### Density, mean nearest-neighbour distance and formation energy results for crystals of four elements

For 8 crystals of four elements, the density, mean nearest-neighbour distance and formation energy were calculated at the PET-OMat-S level in UPET 0.3.1. The results are tabulated below. The mean atomic mass column was taken from the formula, not from the calculations.

```
crystal	structure	density (g/cm³)	mean atomic mass (u)	mean nearest-neighbour distance (Å)	formation energy (eV/atom)
RuMoSi3Ge	P4mm	7.035	59.0	2.5377	-0.2565
Al3CoNiCu	Amm2	5.919	43.7	2.4860	-0.4916
Zr2Hf3Ti2Si5	C2	7.472	79.5	2.7194	-0.4206
Ba4SnPb3S8	P1	5.045	96.6	2.8408	-1.3196
TiVCrN3	P-3m1	5.909	32.1	2.0645	-1.0853
Cd2Fe3Ni3C2	P4mm	8.533	59.2	2.0809	0.0647
NbPd2MoSi2	Pmn2_1	8.513	76.3	2.4938	-0.5494
YGaInN3	I4mm	6.802	52.6	2.1351	-0.4369
```

The upper end of the formation energy range was 0.0647 eV/atom, for Cd2Fe3Ni3C2. The lower end was -1.3196 eV/atom, for Ba4SnPb3S8. In most cases, the crystals with the higher density also showed the higher formation energy.

Against the tendency, NbPd2MoSi2 shows a higher density than RuMoSi3Ge (8.513 g/cm³ vs. 7.035 g/cm³), while its formation energy is lower (-0.5494 eV/atom vs. -0.2565 eV/atom). The density of Cd2Fe3Ni3C2 (8.533 g/cm³) was close to that of NbPd2MoSi2 (8.513 g/cm³), while the formation energy differed markedly, at 0.0647 eV/atom and -0.5494 eV/atom.